Crystals that contain scandium, calculated band gap, effective hole mass and volume per atom

The band gap, effective hole mass and volume per atom of 12 crystals that contain scandium in this table come from PBE calculations in CP2K.

```
crystal,structure,band gap (eV),hole mass (mₑ),volume per atom (Å³)
LaScAl2O6,P4/mmm,1.9,0.8,10.39
LaScAl2O6,R32,3.8,1.0,10.54
ScAl3N4,P-43m,3.3,2.1,11.58
LuScInN3,Imm2,1.1,0.6,12.79
Ca2ScTaO6,P4/mmm,1.9,1.5,13.06
KScHf2O6,Amm2,3.3,1.8,13.75
Y6ScInN8,R-3m,0.4,0.6,14.18
Sc2InBN4,Cm,0.7,0.9,14.35
ScAlGa2Se6,R3,0.5,0.9,22.83
ScAgSe2,R3m,0.9,0.3,24.30
Sc2GeTe2S2,Imm2,0.3,0.3,27.86
Sc3BiTe4Se2,Pm,0.9,0.4,31.50
```

- The band gap and the volume per atom tend to move in opposite directions: a larger band gap mostly comes with a smaller volume per atom.
- An exception: Sc3BiTe4Se2 has a larger band gap than Y6ScInN8 (0.9 eV against 0.4 eV), while its volume per atom is larger (31.50 Å³ against 14.18 Å³).
- Volume per atom ranges from 10.39 Å³ for LaScAl2O6 (P4/mmm) to 31.50 Å³ for Sc3BiTe4Se2.
- Among the 3 crystals that contain selenium, the mean volume per atom is 26.21 Å³. Among the others it is 14.28 Å³.